# Calculated bulk modulus, shear modulus and mean nearest-neighbour distance for crystals that contain niobium

The table below lists the bulk modulus, shear modulus and mean nearest-neighbour distance of 10 crystals that contain niobium, as calculated with PET-OMAD-S in UPET 0.3.1.

| crystal | structure | bulk modulus (GPa) | shear modulus (GPa) | mean nearest-neighbour distance (Å) |
|---|---|---|---|---|
| Sc5Nb | Pmm2 | 64 | 32 | 2.90 |
| TaNbV2O10 | P1 | 138 | 35 | 1.78 |
| Zr2Nb4C3 | C2/m | 160 | 57 | 2.19 |
| Ti2NbAl5 | Pmm2 | 113 | 72 | 2.73 |
| Nb6BiSb | Pm-3 | 163 | 74 | 2.69 |
| NbAs2 | C2/m | 124 | 74 | 2.60 |
| TaNbAl6 | P4/nmm | 119 | 85 | 2.71 |
| Nb3V3As2 | R32 | 174 | 85 | 2.51 |
| Ta2Nb2C3N | Cmm2 | 275 | 138 | 2.23 |
| Zr2HfNb2N5 | R3m | 258 | 140 | 2.22 |

A tendency can be seen in the table: a higher shear modulus mostly comes with a higher bulk modulus. Not every pair follows this pattern. For TaNbAl6 the shear modulus is 85 GPa and for Zr2Nb4C3 it is 57 GPa, so TaNbAl6 has the higher shear modulus, yet the bulk modulus of TaNbAl6, 119 GPa, is lower than the 160 GPa of Zr2Nb4C3. Comparing Ti2NbAl5 with TaNbV2O10 yields one more exception: the shear modulus is higher for Ti2NbAl5 (72 GPa) than for TaNbV2O10 (35 GPa), but the bulk modulus of Ti2NbAl5 (113 GPa) is lower than that of TaNbV2O10 (138 GPa). Zr2HfNb2N5 shows the highest shear modulus in the table (140 GPa), while the lowest belongs to Sc5Nb (32 GPa).